# Calculated Poisson's ratio, Young's modulus, Debye temperature and maximum zone-centre phonon frequency without LO shift of crystals that contain indium

The values in the table below are the Poisson's ratio, Young's modulus, Debye temperature and maximum zone-centre phonon frequency without LO shift of 9 crystals that contain indium, calculated with PET-OMat-S using UPET.

| crystal | structure | Poisson's ratio | Young's modulus (GPa) | elastic Debye temperature (K) | max. phonon at Γ, no LO shift (cm⁻¹) |
|---|---|---|---|---|---|
| ScInN2 | P4/nmm | 0.246 | 269.9 | 592 | 571.89 |
| Y4Sc2InBN8 | Pm | 0.302 | 136.6 | 445 | 1651.58 |
| YAlIn2N4 | Cm | 0.318 | 137.3 | 415 | 620.88 |
| Ga2InSbN2 | Imm2 | 0.287 | 98.5 | 314 | 601.27 |
| In3Ni2Ag | Cmmm | 0.321 | 91.5 | 256 | 214.47 |
| GaIn2As3 | P3m1 | 0.275 | 70.0 | 250 | 232.76 |
| In4As3P | P3m1 | 0.275 | 66.8 | 244 | 291.58 |
| InPd2Sb | Pmn2_1 | 0.378 | 66.5 | 199 | 175.69 |
| In4NiAuSn4 | C2 | 0.349 | 46.0 | 167 | 173.76 |

The Debye temperature follows the maximum zone-centre phonon frequency without LO shift fairly well, in the sense that crystals whose maximum zone-centre phonon frequency without LO shift is higher mostly have a higher Debye temperature too. An example that does not follow the pattern is YAlIn2N4, whose maximum zone-centre phonon frequency without LO shift of 620.88 cm⁻¹ exceeds the 571.89 cm⁻¹ of ScInN2, while the Debye temperature of YAlIn2N4 (415 K) is lower than that of ScInN2 (592 K). The same happens with In4As3P and In3Ni2Ag. At 291.58 cm⁻¹, In4As3P has a higher maximum zone-centre phonon frequency without LO shift than In3Ni2Ag (214.47 cm⁻¹), but its Debye temperature (244 K) is still lower than that of In3Ni2Ag (256 K). Of all the crystals in the table, Y4Sc2InBN8 has the highest maximum zone-centre phonon frequency without LO shift, at 1651.58 cm⁻¹, while In4NiAuSn4 has the lowest, at 173.76 cm⁻¹. If you separate out the 4 crystals that contain nitrogen, their mean maximum zone-centre phonon frequency without LO shift is 861.40 cm⁻¹, against 217.65 cm⁻¹ for the remaining ones.